Below are 6 crystals that contain chlorine. Their density of states near the Fermi level and Fermi velocity come from LDA calculations run in FLEUR. These values rest on structures relaxed earlier with rev-vdW-DF2. Mean atomic masses are given for comparison. They follow from the formula and are not an output of the calculations.

| crystal | structure | DOS within 0.2 eV of the Fermi level (states/eV per atom) | mean atomic mass (u) | mean Fermi velocity (×10⁵ m/s) |
|---|---|---|---|---|
| CrAsCl | P3m1 | 1.438 | 54.1 | 1.456 |
| CuCl2 | R-3m | 1.907 | 44.8 | 1.432 |
| CrSbCl | P3m1 | 0.886 | 69.7 | 2.259 |
| FeCl2 | R-3m | 0.839 | 42.2 | 1.361 |
| FeCl2 | P-3m1 | 0.838 | 42.2 | 1.355 |
| TlAuAsCl | P3m1 | 0.553 | 127.9 | 3.056 |

In most cases a crystal whose Fermi velocity is higher than another's also has a mean atomic mass that is higher. The highest Fermi velocity in the set belongs to TlAuAsCl at 3.056 ×10⁵ m/s, the lowest to FeCl2 (P-3m1) at 1.355 ×10⁵ m/s.